Survey of elastic constant C11, lattice parameter a, elastic constant C33 and linear thermal expansion coefficient at 300 K across crystals of space group R-3m that contain selenium

For 12 crystals of space group R-3m that contain selenium, the elastic constant C11, lattice parameter a, elastic constant C33 and linear thermal expansion coefficient at 300 K were calculated with PBEsol using VASP, and the results are collected in the table below.

```
crystal  C11 (GPa)  a (Å)  C33 (GPa)  linear thermal expansion at 300 K (×10⁻⁶/K)
MgCdSe2        118  3.929      113.9                                         18.0
InAgSe2        113  3.937       99.5                                         18.9
LiInSe2        103  3.896       65.9                                         23.3
LiYSe2         100  4.012       68.8                                         20.7
NaGaSe2         96  3.770       75.8                                         20.6
SnPbSe2         95  4.259       79.7                                         19.1
CdPbSe2         94  4.156       86.5                                         18.3
NaYSe2          92  4.086       58.3                                         18.3
LuTlSe2         83  4.028       84.4                                         17.3
Bi4Se3          80  4.263       47.9                                         13.8
YTlSe2          79  4.106       78.1                                         17.5
CsBiSe2         60  4.300       63.6                                         17.9
```

In terms of linear thermal expansion coefficient at 300 K, LiInSe2 (23.3 ×10⁻⁶/K) and Bi4Se3 (13.8 ×10⁻⁶/K) mark the two ends of the range. On balance, a higher elastic constant C11 goes with a larger linear thermal expansion coefficient at 300 K in this set. MgCdSe2 and NaGaSe2 illustrate an exception: the elastic constant C11 of MgCdSe2 (118 GPa) is higher than that of NaGaSe2 (96 GPa), but the linear thermal expansion coefficient at 300 K of MgCdSe2 (18.0 ×10⁻⁶/K) is smaller than that of NaGaSe2 (20.6 ×10⁻⁶/K). InAgSe2 and LiYSe2 also run against the tendency, in that the higher elastic constant C11 belongs to InAgSe2 (113 GPa, against 100 GPa for LiYSe2), while the linear thermal expansion coefficient at 300 K of InAgSe2, 18.9 ×10⁻⁶/K, is smaller than the 20.7 ×10⁻⁶/K found for LiYSe2.